For 14 crystals of two elements we tabulate the bulk modulus and cohesive energy. These are computed results, obtained with PBEsol using the unnamed plane-wave code. We include the mean atomic mass for comparison, but it is derived from the formula rather than from the calculations.

| crystal | structure | bulk modulus (GPa) | mean atomic mass (u) | cohesive energy (eV/atom) |
|---|---|---|---|---|
| Li2O | antifluorite | 83 | 10 | 4.12 |
| BSi | P6_3mc | 125 | 19 | 5.43 |
| AlCl3 | C2/m | 3 | 33 | 3.76 |
| TeO2 | P2_12_12_1 | 24 | 53 | 4.25 |
| SeS | Fm-3m | 89 | 56 | 2.94 |
| ZnSe | F-43m | 65 | 72 | 2.97 |
| CdS | Fm-3m | 84 | 72 | 2.84 |
| WP2 | C2/m | 204 | 82 | 6.14 |
| SnGe3 | I4/mmm | 67 | 84 | 3.76 |
| CoSb | NiAs type | 152 | 90 | 4.68 |
| InAs | Fm-3m | 71 | 95 | 3.13 |
| ZrRu | CsCl type | 199 | 96 | 7.92 |
| TaP | I4_1md | 218 | 106 | 7.46 |
| Ta2H | C222 | 214 | 121 | 6.94 |

There is a tendency, rather than a strict rule, for a higher bulk modulus to accompany a higher cohesive energy. Compare SeS with TeO2. The bulk modulus is 89 GPa for SeS and 24 GPa for TeO2, so SeS has the higher bulk modulus, but its cohesive energy is lower: 2.94 eV/atom against 4.25 eV/atom. Of the crystals listed, TaP has the highest bulk modulus (218 GPa) and AlCl3 the lowest (3 GPa).